Calculated maximum shift of a host atom and outward shift of the neighbours across point defects in crystals that contain oxygen

The table lists the maximum shift of a host atom and outward shift of the neighbours of 14 point defects in crystals that contain oxygen, which we calculate with SevenNet-0 in SevenNet 0.13.0.

\begin{tabular}{lrrrr}
\hline
crystal & crystal structure & defect & max. shift of a host atom (Å) & mean outward shift of neighbours (Å) \\
\hline
MgAl2O4 & spinel & Al vacancy, cell of 27 atoms & 0.3 & 0.22 \\
SiPbO3 & cubic perovskite & Si-on-Pb antisite, cell of 40 atoms & 0.1 & -0.06 \\
Si3GeO8 & P2/m & Si-on-Ge antisite, cell of 48 atoms & 0.1 & -0.07 \\
LaYNb2O8 & C2 & O vacancy (site 3 of 4), cell of 23 atoms & 0.3 & 0.18 \\
Na6BrClO2 & Fm-3m & Br-on-Cl antisite, cell of 40 atoms & 0.0 & 0.02 \\
Hf3TiO8 & I-42m & Hf vacancy (4-fold site), cell of 23 atoms & 0.5 & 0.31 \\
Bi2SeO2 & I4/mmm & Se-on-Bi antisite, cell of 25 atoms & 0.3 & 0.03 \\
MgZn3Cd2O6 & Cm & Cd vacancy (site 2 of 2), cell of 35 atoms & 0.3 & 0.12 \\
HfIrRu2O8 & Pmmm & O vacancy (next to 1 Hf and 2 Ru), cell of 23 atoms & 0.3 & 0.06 \\
CdNiO2 & R-3m & O vacancy, cell of 31 atoms & 0.1 & -0.03 \\
KLaHf2O6 & I-42m & O vacancy (4-fold site), cell of 39 atoms & 0.4 & 0.10 \\
LuVO4 & I4\_1/amd & V vacancy, cell of 35 atoms & 0.2 & 0.14 \\
Ti2Pb4Sb2O13 & Imm2 & Sb vacancy, cell of 41 atoms & 0.8 & 0.48 \\
ZrHfSi2O8 & I-4m2 & Zr-on-Si antisite (site 1 of 2), cell of 36 atoms & 0.3 & 0.25 \\
\hline
\end{tabular}

At 0.48 Å, the outward shift of the neighbours of the Sb vacancy in Ti2Pb4Sb2O13 exceeds that of every other crystal here, and at -0.07 Å, the outward shift of the neighbours of the Si-on-Ge antisite in Si3GeO8 falls below all the rest. A larger maximum shift of a host atom tends to go with a larger outward shift of the neighbours in this set. One exception involves the Se-on-Bi antisite in Bi2SeO2 and the V vacancy in LuVO4. The maximum shift of a host atom of the Se-on-Bi antisite in Bi2SeO2 is larger (0.3 Å against 0.2 Å), but its outward shift of the neighbours is smaller (0.03 Å against 0.14 Å).